**Sulfur vacancies in crystals that contain sulfur: computed outward shift of the neighbours and maximum shift of a host atom**

The outward shift of the neighbours and maximum shift of a host atom of 14 sulfur vacancies in crystals that contain sulfur, calculated at the PET-OMat-S+D3(BJ) level with UPET 0.3.1, are listed in the table.

| crystal | crystal structure | defect | mean outward shift of neighbours (Å) | max. shift of a host atom (Å) |
|---|---|---|---|---|
| W3MoSe3S5 | Cm | S vacancy (site 5 of 5), cell of 23 atoms | -0.01 | 0.044 |
| Cd4Te2SeS | Pmm2 | S vacancy, cell of 31 atoms | -0.22 | 0.803 |
| WMoS4 | Pmma | S vacancy (next to 1 Mo and 2 W), cell of 23 atoms | -0.02 | 0.042 |
| MgZn3S4 | P3m1 | S vacancy (site 1 of 4), cell of 31 atoms | -0.20 | 0.528 |
| CaS | R-3m | S vacancy, +1.2% biaxial strain in the (111) plane, cell of 31 atoms | 0.00 | 0.021 |
| WMo3Se5S3 | P3m1 | S vacancy (site 1 of 3), cell of 35 atoms | 0.02 | 0.126 |
| W4TeS7 | P3m1 | S vacancy (site 7 of 7), cell of 35 atoms | -0.01 | 0.050 |
| LiGaS2 | P3m1 | S vacancy (next to 1 Ga and 3 Li), cell of 35 atoms | -0.13 | 0.596 |
| BiSb3Te3S3 | – | S vacancy (next to 1 Bi and 2 Sb), sheet, cell of 19 atoms | -0.02 | 0.138 |
| W2Mo2SeS7 | Pm | S vacancy (site 3 of 7), cell of 23 atoms | -0.02 | 0.065 |
| Zn3CdS4 | P3m1 | S vacancy (site 1 of 4), cell of 31 atoms | -0.21 | 0.704 |
| Li5CuSO2 | P4/mmm | S vacancy, cell of 35 atoms | 0.03 | 0.113 |
| Mo4TeSe4S3 | Pm | S vacancy (site 3 of 3), cell of 23 atoms | 0.00 | 0.077 |
| Hg4SeS3 | P-43m | S vacancy, cell of 31 atoms | -0.17 | 0.872 |

The upper end of the outward shift of the neighbours range is occupied by the S vacancy in Li5CuSO2 (0.03 Å) and the lower end by the S vacancy in Cd4Te2SeS (-0.22 Å). As a general tendency, crystals whose maximum shift of a host atom is larger have a smaller outward shift of the neighbours. One counterexample is found in the S vacancy in WMo3Se5S3, whose maximum shift of a host atom is larger than that of the S vacancy in WMoS4 (0.126 Å against 0.042 Å) while its outward shift of the neighbours is larger (0.02 Å against -0.02 Å).